The density, lattice parameter c and band gap of crystals of space group P31m that contain nitrogen

For this exercise, the density, lattice parameter c and band gap of 11 crystals of space group P31m that contain nitrogen were calculated with LAK, using VASP 6.6.1, and collected in the table below. The mean atomic mass needed no calculation of the kind described above, since it followed from the formula alone.

| crystal | mean atomic mass (u) | density (g/cm³) | c (Å) | band gap (eV) |
|---|---|---|---|---|
| Ga3B2SbAs3N3 | 52 | 5.52 | 5.6621 | 0.0 |
| Al2Ga3InN6 | 38 | 5.36 | 5.2333 | 2.8 |
| ScAl2In3N6 | 44 | 5.25 | 5.4937 | 1.9 |
| Al3Ga2InN6 | 35 | 4.93 | 5.2285 | 2.9 |
| Y3Al2InN6 | 43 | 4.70 | 5.5521 | 1.8 |
| AlGa2B3N6 | 24 | 4.52 | 4.7649 | 4.7 |
| Al2GaB3N6 | 20 | 3.92 | 4.7136 | 4.9 |
| Al6AsN5 | 26 | 3.53 | 5.2039 | 3.8 |
| Sc6AsN5 | 35 | 3.51 | 5.5076 | 2.3 |
| ScAl2B3N6 | 18 | 3.31 | 4.6981 | 4.2 |
| Al6P5N | 28 | 2.46 | 6.1275 | 2.3 |

On the whole, the lattice parameter c was smaller where the band gap was larger. One exception was Al6P5N. Its band gap of 2.3 eV was larger than the 1.8 eV of Y3Al2InN6, but its lattice parameter c of 6.1275 Å was larger than the 5.5521 Å of Y3Al2InN6.

Calculations of this kind did not show whether all of these crystals can be made, and some of them exist only on paper.